The table below lists the distance to the site's neighbours and change in volume per atom of 16 point defects in crystals that contain tantalum, all of which were calculated with r2SCAN in the unnamed code.

```
crystal     crystal structure                      defect  mean distance to neighbours (Å)  change in volume (%)
TaWO4                    Cmmm                    12.5% Br                           2.6810                  20.2
Ta3Nb2N5                 Amm2                       10% S                           2.3461                   4.5
TaNbP2                     Pc  Te-doped, cell of 32 atoms                           2.6750                   2.1
Hf5TaCN5                 P3m1   P-doped, cell of 48 atoms                           2.4082                   1.9
Ta3SiC2              P6_3/mmc                       25% B                           2.2533                   1.4
Ta2VB6                   R-3m  Nb-doped, cell of 36 atoms                           2.4334                   1.2
Ta2NbWMo2                Cmm2  Hf-doped, cell of 24 atoms                           2.8217                   0.7
Ta4AlC3              P6_3/mmc                    12.5% Hg                           3.0272                   0.6
Ta3S5                      P1                       5% Cl                           2.5432                   0.2
Hf3TaNb2N6               P3m1  Zr-doped, cell of 48 atoms                           2.2510                   0.2
Ti2TaCo3                   Cm                    16.7% Nb                           2.7219                   0.1
TaTe4                  P4/mcc  Nb-doped, cell of 40 atoms                           2.9035                   0.0
TiTaO4                 I4_1md                      25% Mn                           2.1128                  −0.1
Zr3Ta2C5                 R-3m                        5% N                           2.3233                  −0.4
TiTaNb2C4                P2/m   W-doped, cell of 32 atoms                           2.1937                  −0.5
TaAgS3                   Cmcm                     16.7% P                           2.5063                  −0.8
```

The change in volume per atom ranges from −0.8 % for TaAgS3 with 16.7% P up to 20.2 % for TaWO4 with 12.5% Br. No consistent trend links the change in volume per atom to the distance to the site's neighbours across these crystals. Although the distance to the site's neighbours of TaWO4 with 12.5% Br (2.6810 Å) is very close to that of Te-doped TaNbP2 (2.6750 Å), the two differ clearly in change in volume per atom, with 20.2 % against 2.1 %.